### Data memo: density and volume per atom of crystals of space group P-6m2

Calculations with LDA in VASP 6.6.1 gave the density and volume per atom shown below for 7 crystals of space group P-6m2.

| crystal | density (g/cm³) | volume per atom (Å³) |
|---|---|---|
| HfWN2 | 15.3 | 10.60 |
| LiCo6P4 | 6.9 | 10.62 |
| Al2CdSnO6 | 5.3 | 11.92 |
| Na2Hg2CS | 6.9 | 19.76 |
| Y3Ga3In2 | 6.4 | 23.04 |
| Y4P2S3 | 4.1 | 23.31 |
| La3ScGe3 | 6.0 | 26.86 |

Of all entries, HfWN2 has the highest density (15.3 g/cm³). The lowest belongs to Y4P2S3 (4.1 g/cm³). As a rule, the density is lower for the crystals whose volume per atom is larger. One exception is Y3Ga3In2 against Al2CdSnO6: Y3Ga3In2 has the larger volume per atom (23.04 Å³ against 11.92 Å³), yet its density is higher (6.4 g/cm³ against 5.3 g/cm³). The larger volume per atom of Y3Ga3In2 would lower its density. Its mean atomic mass of 88.2 u, against 38.1 u for Al2CdSnO6, raises it by more. Density being mean atomic mass divided by volume per atom, Y3Ga3In2 ends up the denser crystal. With a volume per atom of 10.60 Å³ for HfWN2 and 10.62 Å³ for LiCo6P4, the two are almost equal in volume per atom. Their density, at 15.3 g/cm³ and 6.9 g/cm³, is not. As a rule, LDA volumes are slightly smaller than measured, so the densities are slightly high.